# Formation energy, elastic constant C44 and lattice parameter a of crystals of space group I-4m2

All values in the table are calculated. They cover the formation energy, elastic constant C44 and lattice parameter a of 7 crystals of space group I-4m2 and come from LDA runs in ABINIT.

```
crystal    formation energy (eV/atom)  C44 (GPa)   a (Å)
ScAl2N3                       -1.7441       79.7  3.1669
Al2BAsP2                      -0.2505       64.0  3.6119
Al2GaAsP2                     -0.4894       60.8  3.8759
Al3As2P                       -0.5140       56.7  3.9326
Al2InAsP2                     -0.4245       53.1  3.9755
Al3SbAs2                      -0.3398       47.3  4.0952
In3As2P                       -0.2018       39.5  4.2165
```

The elastic constant C44 ranges from 39.5 GPa for In3As2P to 79.7 GPa for ScAl2N3. Put in rising order of elastic constant C44, the crystals are in falling order of lattice parameter a.